Calculated maximum shift of a host atom and maximum gap near the Fermi level of point defects in crystals that contain sulfur

This table covers 10 point defects in crystals that contain sulfur. The maximum shift of a host atom and maximum gap near the Fermi level shown for each were computed with PBE+D3(BJ), and the runs were done in VASP 6.6.1.

| crystal | crystal structure | defect | max. shift of a host atom (Å) | max. gap near the Fermi level (eV) |
|---|---|---|---|---|
| ZrSnSe2S2 | P3m1 | Se-on-S antisite (next to 3 Zr), cell of 24 atoms | 0.03 | 0.3 |
| Ga4Se3S | P3m1 | Se vacancy (site 3 of 3), cell of 31 atoms | 0.22 | 0.3 |
| Mo2Se3S | P3m1 | Se-on-Mo antisite (next to 3 S and 3 Se), cell of 24 atoms | 0.19 | 0.3 |
| Ga4Te3S | P3m1 | Te-on-S antisite, −2% biaxial strain in the (0001) plane, cell of 32 atoms | 0.13 | 0.4 |
| GaIn3Se2S2 | R3m | S vacancy (site 2 of 2), cell of 31 atoms | 0.23 | 0.5 |
| Ga2SeS | P6_3mc | Se vacancy, −1.5% biaxial strain in the (0001) plane, cell of 31 atoms | 0.24 | 0.5 |
| In2SeS | P-3m1 | S-on-In antisite (next to 1 In and 3 S), cell of 32 atoms | 0.68 | 0.6 |
| Sn2SeS3 | C2/m | S-on-Sn antisite (site 3 of 3), cell of 24 atoms | 0.35 | 0.7 |
| Ga3InSe2S2 | P3m1 | Li interstitial, cell of 33 atoms | 0.26 | 0.8 |
| SbSI | Pnma | S interstitial, cell of 25 atoms | 1.33 | 1.1 |

If you sort the crystals by maximum gap near the Fermi level, the maximum shift of a host atom mostly increases along with it, though a few crystals break the pattern. The trend does not hold for the Te-on-S antisite in Ga4Te3S and the Se vacancy in Ga4Se3S. With 0.4 eV against 0.3 eV, the Te-on-S antisite in Ga4Te3S has the larger maximum gap near the Fermi level, and still its maximum shift of a host atom, at 0.13 Å, is smaller than that of the Se vacancy in Ga4Se3S, at 0.22 Å. Comparing the Li interstitial in Ga3InSe2S2 with the S-on-In antisite in In2SeS gives a further exception. The maximum gap near the Fermi level is larger for the Li interstitial in Ga3InSe2S2 (0.8 eV against 0.6 eV), but the maximum shift of a host atom of the Li interstitial in Ga3InSe2S2 is smaller (0.26 Å against 0.68 Å).